I ran r2SCAN calculations in VASP 6.6.1 for 9 point defects in crystals that contain phosphorus and collected their distance to the site's neighbours and maximum gap near the Fermi level in the table below.

```
crystal     crystal structure                      defect  mean distance to neighbours (Å)  max. gap near the Fermi level (eV)
LiZnP            half-Heusler  Ni-doped, cell of 48 atoms                            2.399                               1.255
CaLiP                   P-62m  In-doped, cell of 27 atoms                            3.106                               0.860
Al2AsP                  P-4m2                    12.5% Te                            2.687                               1.598
P                           –             12.5% Sb, sheet                            2.542                               1.904
In3AgP2Te2              P-4m2  Ge-doped, cell of 32 atoms                            2.596                               0.320
In4As3P                    Cm                    16.7% Si                            2.580                               0.269
InP               zinc blende  Cd-doped, cell of 32 atoms                            2.559                               1.037
Al5Sb2As2P                 Cm  Ge-doped, cell of 30 atoms                            2.464                               0.810
NbFeP            half-Heusler                    12.5% Te                            2.473                               0.624
```

P with 12.5% Sb has the largest maximum gap near the Fermi level in the table, at 1.904 eV, and In4As3P with 16.7% Si the smallest maximum gap near the Fermi level, at 0.269 eV. Knowing the distance to the site's neighbours of a crystal in this set tells me little about its maximum gap near the Fermi level. The 3 crystals that contain indium have a mean maximum gap near the Fermi level of 0.542 eV. For the others the mean is 1.175 eV.